### Table of surface energy, mean nearest-neighbour distance and band gap for films with (010) faces

The values in the table are computed ones: the surface energy, mean nearest-neighbour distance and band gap of 8 films with (010) faces, from PBEsol runs in Quantum ESPRESSO.

```
crystal        crystal structure    film  surface energy (J/m²)  mean nearest-neighbour distance (Å)  band gap (eV)
ZrTiO4(010)               P2_1/m   3.6 Å                  0.557                                1.879            3.6
HfTiN2(010)                 Pmmn   4.4 Å                  1.622                                2.114            0.0
YScIn2N4(010)               C2/m   6.7 Å                  2.002                                2.152            0.3
ZnCl2(010)                Pna2_1  15.6 Å                  0.268                                2.232            3.5
AlGaInP3(010)                 Cm   3.9 Å                  0.683                                2.328            1.9
PdPtSi2(010)              Pmc2_1   6.0 Å                  2.204                                2.372            0.0
Cu5Pt(010)                  Cmmm   5.4 Å                  1.881                                2.550            0.0
InS(010)                    Pnnm  10.7 Å                  0.776                                2.575            0.0
```

If you compare two crystals from the table, the one with the higher surface energy usually has the smaller band gap. The tendency does not hold for YScIn2N4(010) and InS(010). The surface energy of YScIn2N4(010) is higher, 2.002 J/m² compared with 0.776 J/m², but its band gap, 0.3 eV, is larger than that of InS(010), 0.0 eV.